Ionisation energy, electron affinity and minimum direct gap of films that contain zinc

For 7 films that contain zinc we calculated the ionisation energy, electron affinity and minimum direct gap with PBEsol in CP2K, and the table collects those values. We took the structures as relaxed with HSE06 and then ran the calculations on them.

| crystal | crystal structure | film | ionisation energy (eV) | electron affinity (eV) | minimum direct gap (eV) |
|---|---|---|---|---|---|
| Zn2GeSnAs4(100) | I-4 | 8.6 Å | 4.7 | 4.51 | 0.5 |
| TaZn2N3(100) | Cmc2_1 | 4.9 Å | 5.5 | 3.46 | 2.4 |
| Sr2ZnBiP(010) | P2_1/m | 8.9 Å | 4.0 | 3.25 | 0.8 |
| SrZnO2(010) | Pnma | 6.6 Å | 5.0 | 3.27 | 1.8 |
| MgZn2P2(11-20) | P-3m1 | 9.8 Å | 4.8 | 4.27 | 0.6 |
| ZnAl4As4Se(11-20) | R3m | 4.0 Å | 5.6 | 3.56 | 2.0 |
| ZnCd4Te4Se(100) | I-4m2 | 9.0 Å | 5.2 | 3.88 | 1.4 |

- So ionisation energy and minimum direct gap tend to rise together, and a higher ionisation energy generally means a larger minimum direct gap.
- Against the trend, Zn2GeSnAs4(100) has a higher ionisation energy than Sr2ZnBiP(010), 4.7 eV against 4.0 eV, and a minimum direct gap that is smaller, 0.5 eV against 0.8 eV.
- The minimum direct gap spans from 0.5 eV for Zn2GeSnAs4(100) up to 2.4 eV for TaZn2N3(100).